Table of density and net spin moment per atom for crystals that contain zirconium

The table covers 9 crystals that contain zirconium. Their density and net spin moment per atom were obtained from calculations with rev-vdW-DF2 in VASP. The mean atomic mass follows directly from the composition and is not a calculated quantity.

| crystal | structure | density (g/cm³) | mean atomic mass (u) | net moment per atom (μB) |
|---|---|---|---|---|
| CaZrCo10 | P6/mmm | 7.7 | 60.1 | 1.123 |
| ZrVPtSe6 | P3m1 | 6.8 | 90.1 | 0.132 |
| ZrCrSe4 | P2/m | 5.7 | 76.5 | 0.374 |
| Zr2VSe6 | P-3m1 | 5.6 | 78.6 | 0.122 |
| ZrVSe4 | P-6m2 | 5.6 | 76.3 | 0.147 |
| Zr2HfVS8 | P3m1 | 4.4 | 55.7 | 0.083 |
| ZrVSnS6 | P3m1 | 4.0 | 50.4 | 0.112 |
| ZrTiVS6 | P3m1 | 3.6 | 42.5 | 0.112 |
| ZrTiCl6 | P-31m | 2.9 | 44.0 | 0.071 |

CaZrCo10 has the largest net spin moment per atom in the table (1.123 μB), and ZrTiCl6 has the smallest net spin moment per atom (0.071 μB). Crystals with a larger net spin moment per atom tend to have a higher density as well.

ZrTiVS6 and Zr2HfVS8 do not follow this: ZrTiVS6 has the larger net spin moment per atom (0.112 μB against 0.083 μB), but its density is lower (3.6 g/cm³ against 4.4 g/cm³). Of the entries, 6 contain vanadium. Their mean net spin moment per atom is 0.118 μB, compared with 0.523 μB for the remainder.